Table of Debye temperature, bulk modulus, formation energy and shear modulus for crystals of three elements

This entry gives Debye temperature, bulk modulus, formation energy and shear modulus for 11 crystals of three elements. The values come from LDA calculations in Quantum ESPRESSO.

| crystal | structure | elastic Debye temperature (K) | bulk modulus (GPa) | formation energy (eV/atom) | shear modulus (GPa) |
|---|---|---|---|---|---|
| Ba2AsCl | R-3m | 201.87 | 32.8 | -1.7985 | 18 |
| LiBS2 | P3m1 | 430.48 | 68.2 | -0.6673 | 23 |
| Sc4Cu3Ag | Im-3m | 342.84 | 107.2 | -0.2738 | 41 |
| Al4AsP3 | P3m1 | 482.25 | 86.2 | -0.5599 | 44 |
| ScInO3 | R3c | 520.15 | 183.2 | -2.8896 | 74 |
| ScNiAs | half-Heusler | 469.51 | 140.6 | -1.0778 | 80 |
| GaB2P3 | P3m1 | 668.43 | 129.0 | -0.2081 | 87 |
| RuWSi | half-Heusler | 376.24 | 252.5 | -0.1716 | 87 |
| B6Sb5P | P3m1 | 516.21 | 117.1 | 0.3151 | 95 |
| WMoN2 | Pmm2 | 578.02 | 408.8 | -0.6452 | 180 |
| Ti4C3N | Pm-3m | 996.26 | 294.0 | -1.2876 | 217 |

The highest Debye temperature is that of Ti4C3N, at 996.26 K. The lowest Debye temperature is that of Ba2AsCl, at 201.87 K. A higher shear modulus mostly goes with a higher Debye temperature in this table. RuWSi goes against this: its shear modulus is higher than that of Al4AsP3 (87 GPa against 44 GPa), yet its Debye temperature is lower (376.24 K against 482.25 K).